For 18 crystals of four elements, formation energy, density and mean nearest-neighbour distance were calculated with rVV10 in VASP 6.6.1. The table sums up what came out. Keep in mind that the mean atomic mass is taken from the formula rather than calculated.

\begin{tabular}{lrrrr}
\hline
crystal & mean atomic mass (u) & formation energy (eV/atom) & density (g/cm³) & mean nearest-neighbour distance (Å) \\
\hline
AlB2PN2 (Cm) & 17.9 & -0.595 & 2.18 & 1.6024 \\
As2TeH4C (P2\_1/c) & 36.7 & 0.512 & 3.23 & 1.6282 \\
GaB3Sb2N2 (Pmm2) & 46.7 & 0.499 & 4.85 & 1.7121 \\
Sc2GaInO6 (R3) & 37.0 & -2.763 & 5.15 & 2.0474 \\
ZrHfN2F2 (P-4m2) & 56.0 & -2.498 & 7.88 & 2.2492 \\
TiGeSnC (R3m) & 62.8 & 0.229 & 5.18 & 2.2706 \\
Ti3VSe2S6 (P3m1) & 45.4 & -1.116 & 3.77 & 2.4649 \\
AlGaIn2S4 (I-42m) & 56.8 & -0.798 & 3.95 & 2.4987 \\
WMoTe2S2 (P3m1) & 99.9 & -0.422 & 7.37 & 2.5630 \\
Ge4Te2SeS (Pm) & 82.1 & -0.180 & 5.02 & 2.6136 \\
TaCoTe2Se2 (P-6m2) & 108.8 & -0.359 & 7.63 & 2.6193 \\
AlGaIn2Se4 (I-42m) & 80.3 & -0.591 & 4.97 & 2.6461 \\
TaMoTe3S (P3m1) & 115.3 & -0.317 & 7.58 & 2.7073 \\
Sn4Te2SeS (Pm) & 105.1 & -0.378 & 5.59 & 2.8162 \\
GaInTe2Se (R3m) & 103.7 & -0.231 & 6.05 & 2.8851 \\
AlGe2SbTe5 (P3m1) & 103.6 & -0.154 & 5.74 & 2.9519 \\
InGe2SbTe5 (P3m1) & 113.3 & -0.137 & 6.03 & 3.0164 \\
YPbAsI2 (P-6m2) & 125.0 & -0.643 & 4.62 & 3.0997 \\
\hline
\end{tabular}

Of all the crystals listed, As2TeH4C has the highest formation energy (0.512 eV/atom) and Sc2GaInO6 the lowest (-2.763 eV/atom). We could not find any clear link between formation energy and mean atomic mass in these results. Although AlB2PN2 and AlGaIn2Se4 nearly match in formation energy, at -0.595 eV/atom and -0.591 eV/atom, they are well apart in mean atomic mass, at 17.9 u and 80.3 u.